**Crystals that contain selenium: minimum direct gaps**

Minimum direct gaps, calculated with LDA in SIESTA, for 12 crystals that contain selenium. Values are below. Structures were relaxed beforehand with a different method, rev-vdW-DF2. Mean atomic mass was taken from the chemical formula. No calculation involved.

| crystal | minimum direct gap (eV) | mean atomic mass (u) |
|---|---|---|
| W4Te7Se (Pm) | 0.81 | 142.3 |
| WMoTe2Se2 (P3m1) | 1.14 | 115.5 |
| WMoTe2Se2 (Cm) | 0.99 | 115.5 |
| WMoTe2Se2 (P-6m2) | 0.68 | 115.5 |
| W3MoTeSe7 (P3m1) | 0.96 | 110.7 |
| Mo2Te3Se (P3m1) | 0.81 | 108.9 |
| W3MoSe8 (Pmm2) | 1.22 | 106.6 |
| WMo3Se8 (Pmm2) | 1.18 | 92.0 |
| WMoSe3S (P3m1) | 1.05 | 91.5 |
| PdPtSe2S2 (P-1) | 0.72 | 87.3 |
| Mo4Te2Se3S3 (P3m1) | 0.84 | 81.0 |
| Ge4Se3S (Pm) | 0.75 | 69.9 |

Largest value of minimum direct gap is for W3MoSe8 (1.22 eV). Smallest is for WMoTe2Se2 (P-6m2) (0.68 eV). Mean atomic mass shows no clear dependence on minimum direct gap in these rows. 9 crystals contain molybdenum. Their mean minimum direct gap is 0.99 eV. The others average 0.76 eV.